**Calculated formation energy and mean nearest-neighbour distance of crystals of space group Imm2**

The table below lists the formation energy and mean nearest-neighbour distance of 13 crystals of space group Imm2. All values were calculated with MACE-MPA-0+D3(BJ) in MACE.

| crystal | formation energy (eV/atom) | mean nearest-neighbour distance (Å) |
|---|---|---|
| LaSc3S6 | -2.00 | 2.5294 |
| ZrSiO4 | -3.04 | 1.7124 |
| Si2GeSnO8 | -2.32 | 1.8090 |
| Ga2SeS2 | -0.71 | 2.3373 |
| Al2GaP3 | -0.52 | 2.3566 |
| Li4NbBi2SbO12 | -1.65 | 1.9430 |
| Mo2TeS3 | -0.78 | 2.4629 |
| KNO2 | -1.18 | 1.6556 |
| HfSi2SnO8 | -2.73 | 1.8140 |
| Ga2BP3 | -0.23 | 2.1114 |
| NaNO2 | -1.09 | 1.5731 |
| LiNO2 | -1.11 | 1.4954 |
| LaSc3Se6 | -1.70 | 2.6590 |

The formation energy ranges from -3.04 eV/atom for ZrSiO4 to -0.23 eV/atom for Ga2BP3. The mean nearest-neighbour distance does not follow the formation energy in any clear way across this set. It should be kept in mind that some of these crystals exist only on paper. Calculations like these cannot show whether they can be made.